**Table of net spin moments per atom for crystals that contain germanium**

The table lists the net spin moments per atom of 8 crystals that contain germanium, calculated with PBEsol in FLEUR. All calculations use structures previously relaxed with PBE. The column of mean atomic mass is obtained directly from the composition.

| crystal | mean atomic mass (u) | net moment per atom (μB) |
|---|---|---|
| TaVGe2 (R-3m) | 94 | 0.2 |
| ZrFe6Ge6 (P6/mmm) | 66 | 0.8 |
| LiFe3Co3Ge4 (R3m) | 58 | 0.5 |
| TmFe2Ge2 (I4/mmm) | 85 | 0.7 |
| NbFe6Ge6 (P6/mmm) | 66 | 0.9 |
| ScMn6Ge6 (P6/mmm) | 62 | 0.9 |
| LuMn6Ge2Sn4 (P6/mmm) | 87 | 0.9 |
| LaMn2Ge2 (I4/mmm) | 79 | 0.8 |

Within the table, the 3 crystals that contain manganese show a mean net spin moment per atom of 0.9 μB, compared with 0.6 μB for those that do not. Within this set, the net spin moment per atom gives no useful indication of the mean atomic mass.